Calculations with PBE, run in FLEUR, provide the minimum direct gaps of the 7 crystals of space group P4/mmm that contain nitrogen listed below. Before the calculations, the structures were relaxed with PBEsol. The mean atomic mass is not a result of the calculations but follows directly from the chemical formula.

<table>
<tr><th>crystal</th><th>minimum direct gap (eV)</th><th>mean atomic mass (u)</th></tr>
<tr><td>YAl7N8</td><td>0.417</td><td>24</td></tr>
<tr><td>ScAlN2</td><td>0.690</td><td>25</td></tr>
<tr><td>Sc5InN6</td><td>0.149</td><td>35</td></tr>
<tr><td>Sc2AlInN4</td><td>0.863</td><td>36</td></tr>
<tr><td>Ca6AsPN2</td><td>0.722</td><td>37</td></tr>
<tr><td>Sc3InN4</td><td>0.329</td><td>38</td></tr>
<tr><td>Ca6SbPN2</td><td>0.537</td><td>42</td></tr>
</table>

In these data the minimum direct gap shows no consistent dependence on the mean atomic mass.